GPAW 26.7.0 calculations with PBEsol gave the density and mean nearest-neighbour distance of the 8 crystals that contain nitrogen tabulated below. Unlike the other columns, the mean atomic mass comes from the formula alone.

```
crystal            density (g/cm³)  mean nearest-neighbour distance (Å)  mean atomic mass (u)
Si3Ge3N8 (Imm2)               5.35                                 1.86                    30
In4AsN3 (Pm-3m)               7.82                                 2.48                    72
Si2GeSnN4 (I-4)               5.01                                 1.93                    38
LuInN2 (P4/mmm)              10.22                                 2.34                    79
TiMoN (I-4m2)                 7.46                                 2.06                    53
Ba3BiN (P6_3/mmc)             6.36                                 2.90                   127
Ba3NaN (P6_3/mmc)             3.59                                 3.00                    90
YScN2 (R-3m)                  5.31                                 2.31                    40
```

Of these crystals, Ba3NaN has the largest mean nearest-neighbour distance, at 3.00 Å, and Si3Ge3N8 the smallest mean nearest-neighbour distance, at 1.86 Å. As a rule, the mean atomic mass is higher where the mean nearest-neighbour distance is larger. Against this, In4AsN3 has a larger mean nearest-neighbour distance than LuInN2 (2.48 Å against 2.34 Å) but a lower mean atomic mass (72 u against 79 u). The mean nearest-neighbour distance of LuInN2 (2.34 Å) nearly matches that of YScN2 (2.31 Å), while the mean atomic mass differs clearly, 79 u against 40 u.